**The mean nearest-neighbour distance and formation energy of crystals that contain aluminium**

In this table you will find 9 crystals that contain aluminium. I computed their mean nearest-neighbour distance and formation energy with PET-OMAD-S+D3(BJ), running UPET 0.3.1. The mean atomic mass in the table is not a result of the calculations. It follows directly from the formula.

| crystal | structure | mean nearest-neighbour distance (Å) | mean atomic mass (u) | formation energy (eV/atom) |
|---|---|---|---|---|
| InAlSb2 | Pmc2_1 | 2.67 | 96 | −0.0029 |
| Al3As2P | P3m1 | 2.39 | 44 | −0.4039 |
| AlInP2 | Pmc2_1 | 2.39 | 51 | −0.3249 |
| AlIn2N3 | Cmc2_1 | 1.97 | 50 | −0.5618 |
| AlInSbP | Pm | 2.49 | 74 | −0.1066 |
| ScAl2BN4 | P-42m | 1.76 | 21 | −1.2290 |
| ScAl5N6 | R32 | 1.92 | 22 | −1.5380 |
| YSc2Al2N5 | Cm | 2.09 | 30 | −1.7307 |
| Na2Al2Se3S | P3m1 | 2.37 | 46 | −0.8311 |

Broadly, I see mean atomic mass and formation energy rising and falling together here, in the sense that a higher mean atomic mass tends to come with a higher formation energy. Compare YSc2Al2N5 and ScAl2BN4. The mean atomic mass is 30 u for YSc2Al2N5 and 21 u for ScAl2BN4, the formation energy −1.7307 eV/atom and −1.2290 eV/atom. Here the crystal with the higher mean atomic mass has the lower formation energy, contrary to the trend. The formation energy ranges from −1.7307 eV/atom for YSc2Al2N5 up to −0.0029 eV/atom for InAlSb2.

Calculations of this kind leave open whether each of these crystals can be made. A few exist only on paper.